# Calculated surface energy and mean nearest-neighbour distance of films that contain magnesium

Given below are surface energy and mean nearest-neighbour distance of 11 films that contain magnesium, as calculated with MACE-MPA-0 using MACE.

| crystal | crystal structure | film | surface energy (J/m²) | mean nearest-neighbour distance (Å) |
|---|---|---|---|---|
| MgAu(110) | CsCl type | 4.6 Å | 0.72 | 2.8468 |
| MgAgSb(110) | half-Heusler | 6.9 Å | 0.55 | 2.7954 |
| MgScSe2I(100) | I-4m2 | 8.5 Å | 0.29 | 2.6592 |
| CaMgS2(10-10) | R-3m | 4.5 Å | 0.73 | 2.5805 |
| Mg4Sb2O(001) | I4/mmm | 7.2 Å | 0.39 | 2.4114 |
| MgO(10-10) | P6_3/mmc | 12.2 Å | 1.02 | 2.0038 |
| MgNiF4(100) | Cmmm | 13.2 Å | 0.76 | 1.9842 |
| MgTa2O6(100) | P4_2/mnm | 7.2 Å | 0.99 | 1.9328 |
| Mg4ZnO5(100) | C2/m | 4.3 Å | 2.68 | 1.8822 |
| MgO2(11-20) | R-3m | 6.3 Å | 1.34 | 1.6651 |
| MgBe3O4(010) | Cm | 7.1 Å | 0.90 | 1.6375 |

A larger mean nearest-neighbour distance mostly goes with a lower surface energy here. Against this trend, the surface energy of MgAu(110) (0.72 J/m²) is higher than that of MgScSe2I(100) (0.29 J/m²), even though the mean nearest-neighbour distance of MgAu(110) (2.8468 Å) is larger than that of MgScSe2I(100) (2.6592 Å). The 6 crystals that contain oxygen have a mean surface energy of 1.22 J/m², the others a mean of 0.61 J/m². The highest surface energy is found for Mg4ZnO5(100) (2.68 J/m²), the lowest for MgScSe2I(100) (0.29 J/m²).